### Crystals that contain titanium, with calculated density and volume per atom

This entry recorded the density and volume per atom of 8 crystals that contain titanium. All values were calculated at the PBE level with VASP 6.6.1.

```
crystal	structure	density (g/cm³)	volume per atom (Å³)
TiTa	WC type	10.54	18.0
TiTl2Te3	C2/c	7.32	31.7
TiTaSi4	Amm2	6.43	14.7
Zr4TiC5	P-1	6.27	12.5
Ti3Al5Ni2	P4/mmm	4.51	14.6
TiB3	I4/mmm	3.98	8.4
TiClF	P6_3mc	3.16	17.9
Ca3TiN	Pm-3m	2.49	24.3
```

Sorting the crystals by volume per atom left their values of density without any clear pattern. Densities were computed from the mean atomic mass in u and the volume per atom in Å³: the first was divided by the second, and the quotient was multiplied by 1.6605 to give g/cm³. No crystal in the table exceeded TiTa in density, which came to 10.54 g/cm³, and none fell below Ca3TiN, at 2.49 g/cm³. TiTa and TiClF had nearly the same volume per atom, 18.0 Å³ and 17.9 Å³, but clearly different values of density, 10.54 g/cm³ and 3.16 g/cm³.